### Worked example: minimum direct gaps of crystals of space group P-6m2

The table below lists the calculated minimum direct gaps of 11 crystals of space group P-6m2, obtained with HSE06 in VASP. Before these calculations, all structures were relaxed with a different method, PBE. Mean atomic masses need no calculation of this kind, since they follow from the formula.

```
crystal	minimum direct gap (eV)	mean atomic mass (u)
MgGa2SiO6	2.033	28.8
ZrSiO4	6.347	30.6
Sc2BeP2S	1.964	32.2
Sc2GaInO6	3.950	37.0
MgIn2SiO6	1.802	37.8
Y2MgS4	2.837	47.2
Na6BiP	0.276	47.2
Na6BiAs	0.217	52.7
Na6BiSb	0.484	58.6
ZrIn2S2N2	0.176	59.0
Sr2TlAsI2	1.091	118.1
```

As a rule, though not without exceptions, a higher mean atomic mass goes with a smaller minimum direct gap in this table. Against the tendency, Sr2TlAsI2 combines a higher mean atomic mass than Na6BiAs (118.1 u against 52.7 u) with a minimum direct gap that is larger (1.091 eV against 0.217 eV). Another exception appears with Sc2GaInO6 and MgGa2SiO6: Sc2GaInO6 has the higher mean atomic mass (37.0 u against 28.8 u), yet its minimum direct gap is larger than that of MgGa2SiO6 (3.950 eV against 2.033 eV). At the top of the range stands ZrSiO4, with a minimum direct gap of 6.347 eV. At the bottom stands ZrIn2S2N2, with 0.176 eV.